Table of refractive index, band gap and formation energy for crystals of space group Cmc2_1

The table lists the refractive index, band gap and formation energy of 11 crystals of space group Cmc2_1. All values were calculated with PBEsol in Quantum ESPRESSO.

```
crystal,long-wavelength refractive index,band gap (eV),formation energy (eV/atom)
SiSn2C3,2.978,2.24,0.430
Si2SnC3,2.861,2.38,0.087
Al3As2N,3.060,1.46,-0.668
Al3P2N,2.854,1.82,-0.790
CsRbS3,2.026,1.34,-0.870
Li2AgI3,1.965,3.00,-1.031
NaSi2N3,2.053,4.23,-1.168
LiSi2N3,2.083,5.00,-1.289
Si2N2O,1.844,4.95,-1.766
Na2SiO3,1.569,3.96,-2.396
Li2SiO3,1.644,5.20,-2.610
```

In most cases, the crystal with the higher refractive index also has the higher formation energy. LiSi2N3 and CsRbS3 go against this tendency. The refractive index of LiSi2N3 is higher, at 2.083 against 2.026. Yet its formation energy is lower, at −1.289 eV/atom against −0.870 eV/atom.

The refractive index ranges from 1.569 for Na2SiO3 to 3.060 for Al3As2N. Consider the 3 crystals that contain oxygen. Their refractive index has a mean of 1.686. The other crystals have a mean refractive index of 2.485.

With PBEsol, calculated band gaps usually fall below the measured values.